# The ionisation energy, surface energy and band gap of films that contain zirconium

For each of 16 films that contain zirconium, the table gives the ionisation energy, surface energy and band gap, computed with r2SCAN using the VASP 6.6.1 code.

| crystal | crystal structure | film | ionisation energy (eV) | surface energy (J/m²) | band gap (eV) |
|---|---|---|---|---|---|
| ZrS2(100) | Pca2_1 | 9.6 Å | 4.46 | 1.027 | 1.50 |
| Li2MgZrO4(100) | I-4m2 | 10.5 Å | 5.45 | 1.051 | 3.59 |
| ZrHf3O8(100) | Cmmm | 6.8 Å | 7.74 | 0.995 | 4.53 |
| ZrSiGe2O8(010) | Cmmm | 9.6 Å | 7.16 | 1.150 | 2.44 |
| CaZrNi2Sb2(11-20) | R3m | 6.5 Å | 3.94 | 1.337 | 0.19 |
| ZrHfC2(10-10) | R-3m | 3.8 Å | 3.65 | 2.911 | 0.56 |
| ZrHfS4(100) | I-4m2 | 5.1 Å | 6.52 | 0.302 | 1.63 |
| ZrGeTe4(110) | Cmc2_1 | 7.7 Å | 4.87 | 0.565 | 0.55 |
| ZrCoSb(110) | half-Heusler | 8.6 Å | 4.05 | 1.851 | 0.18 |
| ZrSeO(100) | P4/nmm | 9.1 Å | 5.49 | 0.999 | 1.39 |
| BaZrO3(100) | I4/mcm | 6.0 Å | 4.95 | 1.118 | 4.10 |
| ZrO2(101) | P4_2/nmc | 5.9 Å | 6.91 | 1.195 | 4.11 |
| ZrHfO4(100) | Cmmm | 10.2 Å | 7.27 | 1.324 | 2.98 |
| ZrSiC2(10-10) | P6_3mc | 14.2 Å | 3.08 | 1.049 | 0.25 |
| ZrHfSe4(010) | P2_1/m | 7.9 Å | 5.47 | 0.721 | 1.09 |
| ZrSiSe(100) | P4/nmm | 7.2 Å | 4.85 | 1.559 | 0.20 |

The band gap and the ionisation energy move together for most of these crystals, a larger band gap generally coming with a higher ionisation energy. The comparison of BaZrO3(100) with ZrHfS4(100) goes against the trend. With 4.10 eV to 1.63 eV, BaZrO3(100) has the larger band gap, but with 4.95 eV to 6.52 eV, its ionisation energy is the lower of the two.

ZrHfC2(10-10) and ZrSiSe(100) break the pattern too: ZrHfC2(10-10) has the larger band gap (0.56 eV against 0.20 eV), yet its ionisation energy, at 3.65 eV, is lower than that of ZrSiSe(100) (4.85 eV). The band gap of BaZrO3(100) (4.10 eV) is close to that of ZrO2(101) (4.11 eV), but the ionisation energy is not: 4.95 eV for BaZrO3(100), 6.91 eV for ZrO2(101).